The table below summarises the density, maximum zone-centre phonon frequency without LO shift and mean nearest-neighbour distance of 11 crystals of three elements. All values were obtained from SevenNet-0 calculations performed in SevenNet.

```
crystal	density (g/cm³)	max. phonon at Γ, no LO shift (cm⁻¹)	mean nearest-neighbour distance (Å)
In2PN (P3m1)	5.447	407.9	2.2876
MgZn4O5 (I-4m2)	4.900	590.2	2.0005
GaBSb2 (C2/m)	6.569	423.4	2.6160
HfZnSb (half-Heusler)	8.235	147.5	2.8822
Li2Se3C (C2/m)	3.246	704.3	2.1266
MgCuO2 (P-6m2)	4.409	507.1	2.0516
Si3Sn6Pb (Cm)	5.240	396.0	2.6154
KBiO3 (R-3c)	6.345	553.2	2.2654
ZrCuO3 (R-3)	5.695	604.6	2.0584
GeCO4 (P2)	3.886	1158.3	1.4881
MnAl3Ni4 (Im-3m)	6.356	302.8	2.5053
```

The maximum zone-centre phonon frequency without LO shift and the mean nearest-neighbour distance broadly move in opposite directions: where the former is higher, the latter is usually smaller. Comparing GaBSb2 with MnAl3Ni4 illustrates a departure from the trend. With a maximum zone-centre phonon frequency without LO shift of 423.4 cm⁻¹ against 302.8 cm⁻¹, GaBSb2 might be expected to follow the pattern, yet its mean nearest-neighbour distance of 2.6160 Å is larger than the 2.5053 Å found for MnAl3Ni4. Among the 5 crystals that contain oxygen, the mean maximum zone-centre phonon frequency without LO shift is 682.7 cm⁻¹. The remaining crystals have a mean of 397.0 cm⁻¹.